**Mean nearest-neighbour distance and surface energy of films with (100) faces that contain antimony**

For 11 films with (100) faces that contain antimony, the mean nearest-neighbour distance and surface energy given below were obtained from SevenNet-0 calculations performed in SevenNet.

| crystal | crystal structure | film | mean nearest-neighbour distance (Å) | surface energy (J/m²) |
|---|---|---|---|---|
| AlIn2Sb3(100) | I-4m2 | 4.5 Å | 2.7412 | 0.30 |
| TiGeSb(100) | P4/nmm | 5.5 Å | 2.7318 | 1.01 |
| OsSb2(100) | Pnnm | 8.9 Å | 2.6023 | 1.61 |
| Al2Ga3Sb4As(100) | Imm2 | 4.3 Å | 2.5844 | 0.34 |
| Ga5Sb4As(100) | Imm2 | 6.5 Å | 2.5768 | 0.38 |
| InNi2Sb(100) | Pmn2_1 | 5.8 Å | 2.5499 | 0.86 |
| Al2Ga3Sb2As3(100) | I-4m2 | 4.2 Å | 2.4779 | 0.37 |
| AlIn2SbP2(100) | I4mm | 3.7 Å | 2.4582 | 0.27 |
| GaNi2Sb(100) | Pmn2_1 | 7.3 Å | 2.4468 | 1.05 |
| Ga3SbS4(100) | I4/mmm | 5.5 Å | 2.4385 | -0.05 |
| LaCuSbO(100) | P4/nmm | 8.2 Å | 2.4188 | 0.43 |

Among the entries, the largest mean nearest-neighbour distance belongs to AlIn2Sb3(100), at 2.7412 Å, and the smallest to LaCuSbO(100), at 2.4188 Å. Within the present data, the mean nearest-neighbour distance gives no clear indication of the surface energy. Although the mean nearest-neighbour distance of AlIn2Sb3(100) (2.7412 Å) is close to that of TiGeSb(100) (2.7318 Å), the surface energy is 0.30 J/m² for AlIn2Sb3(100) and 1.01 J/m² for TiGeSb(100).